**Distance to the site's neighbours and change in volume per atom for a set of point defects in crystals that contain sodium**

Below, 7 point defects in crystals that contain sodium are listed together with their distance to the site's neighbours and change in volume per atom. All values were obtained from calculations with PBEsol in VASP.

```
crystal    crystal structure                                             defect  mean distance to neighbours (Å)  change in volume (%)
NaCdSb                  Pnma                                             25% Te                           3.2094                 1.207
KNaMg2As2               Pmm2  12.5% Ge, −1.5% biaxial strain in the (100) plane                           2.7336                 0.274
NaZn4As3                R-3m                                           6.25% Li                           2.6034                -0.614
NaFeO2                  C2/m                         Co-doped, cell of 32 atoms                           1.9492                -0.857
NaTiBrN                  R3m                                            14.3% S                           3.0387                -1.643
NaNbO3                   R3c                                             25% Zn                           2.3952                -2.815
Na3LiS4                 P3m1                                            12.5% N                           1.6728                -4.399
```

- As a rule, crystals whose distance to the site's neighbours is larger also have a larger change in volume per atom.
- An exception is formed by NaTiBrN with 14.3% S and NaZn4As3 with 6.25% Li: NaTiBrN with 14.3% S has the larger distance to the site's neighbours (3.0387 Å against 2.6034 Å), yet its change in volume per atom is smaller (-1.643 % against -0.614 %).
- Among the crystals listed, NaCdSb with 25% Te has the largest change in volume per atom, at 1.207 %, and Na3LiS4 with 12.5% N the smallest, at -4.399 %.